# Degrees of spin polarisation near the Fermi level, crystals that contain manganese

Calculated degrees of spin polarisation near the Fermi level for 7 crystals that contain manganese. Method PBEsol, program CP2K. Relaxation was done separately, with PBE. The mean atomic mass needs no calculation and is given from the formula.

| crystal | degree of spin polarisation (%) | mean atomic mass (u) |
|---|---|---|
| La3MnBr3 (Pm-3m) | 0.7 | 102 |
| MnAlFeSb (P2_1) | 44.8 | 65 |
| MnCu2SnSe4 (I-42m) | 8.9 | 77 |
| Mg2MnB6 (C2/m) | 5.3 | 19 |
| TaMnSi4 (C2/m) | 0.2 | 58 |
| La2TiMnO6 (P4/mmm) | 22.1 | 48 |
| TiMnN (I-4m2) | 5.5 | 39 |

The table gives no clear link between degree of spin polarisation near the Fermi level and mean atomic mass. The highest degree of spin polarisation near the Fermi level belongs to MnAlFeSb (44.8 %) and the lowest to TaMnSi4 (0.2 %).